Computed minimum direct gaps for crystals that contain strontium

This entry gives the calculated minimum direct gaps for 8 crystals that contain strontium, obtained with HSE06 in Quantum ESPRESSO. The calculations use crystal structures relaxed beforehand with another method, r2SCAN. The formula of each crystal fixes its mean atomic mass, so this column is not a calculated result.

| crystal | minimum direct gap (eV) | mean atomic mass (u) |
|---|---|---|
| Sr2PdO3 (Immm) | 2.1 | 54.9 |
| SrS2 (I4/mmm) | 2.8 | 50.6 |
| BaSrCu2S2F2 (P4mm) | 2.9 | 56.8 |
| BaSr2Ti3O9 (P-3m1) | 3.5 | 40.0 |
| SrTiO3 (R3c) | 3.6 | 36.7 |
| Sr3HfTiO7 (I4mm) | 3.7 | 50.1 |
| Sr3HfTi2O9 (P-3m1) | 4.0 | 45.4 |
| SrO2 (I4/mmm) | 4.7 | 39.9 |

Of all entries, SrO2 has the largest minimum direct gap (4.7 eV) and Sr2PdO3 the smallest minimum direct gap (2.1 eV). Crystals with a larger minimum direct gap tend to have a lower mean atomic mass, though not in every case. Against the trend, the mean atomic mass of Sr3HfTiO7 is higher than that of BaSr2Ti3O9, 50.1 u against 40.0 u, although its minimum direct gap is larger, 3.7 eV against 3.5 eV.